**Crystals of space group I4_1/amd that contain tin and their calculated volume per atom, density and band gap**

PBEsol calculations with Quantum ESPRESSO 7.5 were performed for 6 crystals of space group I4_1/amd that contain tin, and the resulting volume per atom, density and band gap are given in the table. The mean atomic mass column is determined by the formula of each crystal, not by the calculations.

| crystal | volume per atom (Å³) | mean atomic mass (u) | density (g/cm³) | band gap (eV) |
|---|---|---|---|---|
| Sn | 26.793 | 118.71 | 7.357 | 0.000 |
| SiSn2 | 22.863 | 88.50 | 6.428 | 0.000 |
| SnSiO4 | 10.685 | 35.13 | 5.460 | 2.262 |
| HfSnO4 | 12.925 | 60.20 | 7.734 | 2.488 |
| ZrSnO4 | 13.091 | 45.66 | 5.791 | 2.597 |
| TiSnO4 | 12.098 | 38.43 | 5.275 | 2.716 |

With 26.793 Å³, the volume per atom of Sn is the largest in the set. The smallest volume per atom, 10.685 Å³, is calculated for SnSiO4. Crystals with a larger volume per atom tend to show a higher mean atomic mass as well.

An exception is provided by ZrSnO4 and HfSnO4: ZrSnO4 has the larger volume per atom (13.091 Å³ against 12.925 Å³), yet its mean atomic mass is lower (45.66 u against 60.20 u). For the series TiSnO4 12.098 Å³, ZrSnO4 13.091 Å³, HfSnO4 12.925 Å³, obtained by moving one element down its group, the steps in volume per atom do not all have the same sign. With PBEsol, band gaps are generally underestimated relative to measurement.